## Mean nearest-neighbour distance and density of crystals that contain rhodium

The mean nearest-neighbour distance and density given here for 9 crystals that contain rhodium came from r2SCAN calculations run in the unnamed code. The mean atomic mass in the table was not a result of the calculations but followed from the formula.

| crystal | structure | mean nearest-neighbour distance (Å) | mean atomic mass (u) | density (g/cm³) |
|---|---|---|---|---|
| Ta3Rh | Cu3Au type | 2.89 | 161.44 | 15.7 |
| Pt5Rh | P4/mmm | 2.74 | 179.72 | 19.9 |
| Al6RhIr | P-6m2 | 2.67 | 57.13 | 6.7 |
| PdRh7Mo | Imm2 | 2.64 | 102.53 | 12.2 |
| Nb6CoRh | P-4m2 | 2.62 | 89.91 | 9.0 |
| Rh2SiGe | P2_1/c | 2.41 | 76.63 | 8.8 |
| Na2LiRh3O6 | C2/m | 2.12 | 38.14 | 6.1 |
| LaRhO3 | R-3c | 2.11 | 57.96 | 7.8 |
| RhO2 | rutile | 1.95 | 44.97 | 7.2 |

A higher mean atomic mass tended to go with a higher density in this table. Not every pair followed it. Al6RhIr had a higher mean atomic mass than RhO2 (57.13 u against 44.97 u), but a density of 6.7 g/cm³, which was lower than the 7.2 g/cm³ of RhO2. Since density is the mean atomic mass divided by the volume per atom, Al6RhIr can be less dense than RhO2 despite its heavier atoms. Its atoms take up more room: 14.250 Å³ against 10.353 Å³. At the two ends of the range of density stood Pt5Rh with 19.9 g/cm³ and Na2LiRh3O6 with 6.1 g/cm³. Of the crystals in the table, 3 contain oxygen. Their mean density was 7.0 g/cm³, against 12.0 g/cm³ for the others.